Crystals of space group F-43m that contain nitrogen and their calculated effective hole mass and maximum zone-centre phonon frequency without LO shift

The following table gives calculated values of effective hole mass and maximum zone-centre phonon frequency without LO shift for 9 crystals of space group F-43m that contain nitrogen. The calculations were carried out in VASP at the PBEsol level.

| crystal | hole mass (mₑ) | max. phonon at Γ, no LO shift (cm⁻¹) |
|---|---|---|
| Si4GePbN8 | 0.822 | 972.2 |
| ZrSi4GeN8 | 1.578 | 1020.3 |
| Si5PbN8 | 0.985 | 1008.6 |
| TiSi5N8 | 0.828 | 983.0 |
| Hf5SiN8 | 0.704 | 839.7 |
| Zr5SiN8 | 0.725 | 799.6 |
| HfSi4GeN8 | 1.287 | 1031.2 |
| Si5GeN8 | 0.767 | 959.7 |
| Si5SnN8 | 0.866 | 1023.0 |

At the upper end of the maximum zone-centre phonon frequency without LO shift values stands HfSi4GeN8 with 1031.2 cm⁻¹, and at the lower end stands Zr5SiN8 with 799.6 cm⁻¹. On the whole, the maximum zone-centre phonon frequency without LO shift is higher where the effective hole mass is larger, even if not every pair of crystals follows this pattern. An exception to the trend appears when ZrSi4GeN8 is compared with HfSi4GeN8. The effective hole mass of ZrSi4GeN8, 1.578 mₑ, is larger than that of HfSi4GeN8, 1.287 mₑ, and still its maximum zone-centre phonon frequency without LO shift is lower, 1020.3 cm⁻¹ against 1031.2 cm⁻¹. In Si5GeN8 959.7 cm⁻¹, Si5SnN8 1023.0 cm⁻¹, Si5PbN8 1008.6 cm⁻¹, where only one element changes from one member of its group to the next, the maximum zone-centre phonon frequency without LO shift does not vary monotonically.